Calculated surface energy and mean nearest-neighbour distance of films with (10-10) faces

We report the surface energy and mean nearest-neighbour distance of 15 films with (10-10) faces, calculated at the EAM level with LAMMPS.

```
crystal       crystal structure    film  surface energy (J/m²)  mean nearest-neighbour distance (Å)
FeNi(10-10)                R-3m   3.6 Å                  1.807                                 2.41
Ni(10-10)                   hcp   6.4 Å                  1.750                                 2.45
Cu5W(10-10)              P6_322   7.8 Å                  2.060                                 2.49
Cu(10-10)              P6_3/mmc   6.7 Å                  1.577                                 2.52
NiAu(10-10)                R-3m   6.5 Å                  1.265                                 2.53
CoAg(10-10)                R-3m   5.4 Å                  1.307                                 2.55
Al3Cu(10-10)              P-3m1   4.8 Å                  0.981                                 2.57
Pd(10-10)              P6_3/mmc   4.7 Å                  1.237                                 2.62
Ru(10-10)                   hcp  18.8 Å                  2.932                                 2.65
TaW2(10-10)               P-3m1   3.9 Å                  2.883                                 2.66
TaW6(10-10)                 R-3   3.4 Å                  2.845                                 2.66
WMo2(10-10)           CdI2 type  15.3 Å                  2.556                                 2.70
AlAg(10-10)                R-3m   6.7 Å                  1.098                                 2.77
ZrTi(10-10)               P-3m1   7.9 Å                  1.321                                 2.95
Zr(10-10)                   hcp   8.3 Å                  1.539                                 3.12
```

No clear relationship between the mean nearest-neighbour distance and the surface energy emerges from this table. The mean nearest-neighbour distance is largest for Zr(10-10), at 3.12 Å, and smallest for FeNi(10-10), at 2.41 Å.